# Data for crystals of space group P-3m1: elastic constant C33 and volume per atom

Listed below are the elastic constant C33 and volume per atom of 8 crystals of space group P-3m1. All values were obtained from calculations with PBEsol in VASP.

```
crystal	C33 (GPa)	volume per atom (Å³)
V2C	469	10.59
Hf2TiC3	480	11.46
LuScAl2O6	305	10.71
MnFeTe2	125	18.69
Pd3Si2	210	14.79
KTiS2	139	19.95
In2CuAg	116	20.15
Cd6SeS5	125	20.21
```

In this set, the elastic constant C33 is highest for Hf2TiC3 and lowest for In2CuAg, with values of 480 GPa and 116 GPa. For most entries, a larger volume per atom is accompanied by a lower elastic constant C33. Hf2TiC3 and V2C run against this tendency. Although Hf2TiC3 has the larger volume per atom (11.46 Å³, compared with 10.59 Å³ for V2C), its elastic constant C33 of 480 GPa is higher than the 469 GPa of V2C. Although the volume per atom of V2C (10.59 Å³) is close to that of LuScAl2O6 (10.71 Å³), their elastic constant C33 differs clearly: 469 GPa against 305 GPa.